Volume per atom, elastic constant C11 and shear modulus across a set of crystals of the Cu3Au type

This section looks at 13 crystals of the Cu3Au type. For each of them, the volume per atom, elastic constant C11 and shear modulus were calculated with PET-OMAD-S, using UPET 0.3.1.

| crystal | volume per atom (Å³) | C11 (GPa) | shear modulus (GPa) |
|---|---|---|---|
| Zn3Sb | 17.97 | 96.96 | 3.2 |
| NaPb3 | 28.59 | 45.71 | 13.4 |
| Li3Au | 15.34 | 41.56 | 13.6 |
| SrPb3 | 30.21 | 50.47 | 16.0 |
| BaBi3 | 32.39 | 63.60 | 20.5 |
| ZnAu3 | 16.13 | 174.96 | 23.4 |
| Al3Ag | 16.34 | 127.89 | 33.2 |
| LuGa3 | 17.83 | 110.71 | 33.6 |
| Cu3As | 12.62 | 170.31 | 34.2 |
| CuAg3 | 15.36 | 154.17 | 39.7 |
| Sc3In | 22.13 | 94.10 | 39.8 |
| TaZn3 | 14.45 | 202.63 | 74.3 |
| ZrRh3 | 14.84 | 305.80 | 103.9 |

The elastic constant C11 ranges from 41.56 GPa for Li3Au up to 305.80 GPa for ZrRh3. As a rough trend, the shear modulus is higher for crystals whose elastic constant C11 is higher. An exception is ZnAu3: its elastic constant C11 is higher than that of Sc3In (174.96 GPa against 94.10 GPa), yet its shear modulus is lower (23.4 GPa against 39.8 GPa). Another case that does not fit is the comparison of Zn3Sb with SrPb3. Here Zn3Sb reaches a higher elastic constant C11 of 96.96 GPa, compared with 50.47 GPa for SrPb3, and yet its shear modulus of 3.2 GPa is lower than the 16.0 GPa of SrPb3.